The table below gives the calculated maximum atomic spin moment and lattice parameter a of 9 crystals of space group R-3 that contain sulfur, obtained with PBEsol in VASP.

| crystal | max. spin moment of an atom (μB) | a (Å) |
|---|---|---|
| Fe2S3O12 | 4.048 | 8.281 |
| NdMo6S8 | 3.044 | 8.990 |
| Ti3MnS6 | 2.810 | 5.784 |
| MgCr4S6 | 2.488 | 5.877 |
| Cr3FeS8 | 2.176 | 7.804 |
| Ti3VS6 | 1.487 | 5.795 |
| Ba2SrRuS6 | 1.202 | 7.403 |
| FeCo3S8 | 0.655 | 7.607 |
| NiMo6S8 | 0.382 | 9.250 |

Fe2S3O12 has the largest maximum atomic spin moment in the table (4.048 μB), and NiMo6S8 the smallest maximum atomic spin moment (0.382 μB). Across these crystals, the lattice parameter a shows no clear trend with the maximum atomic spin moment.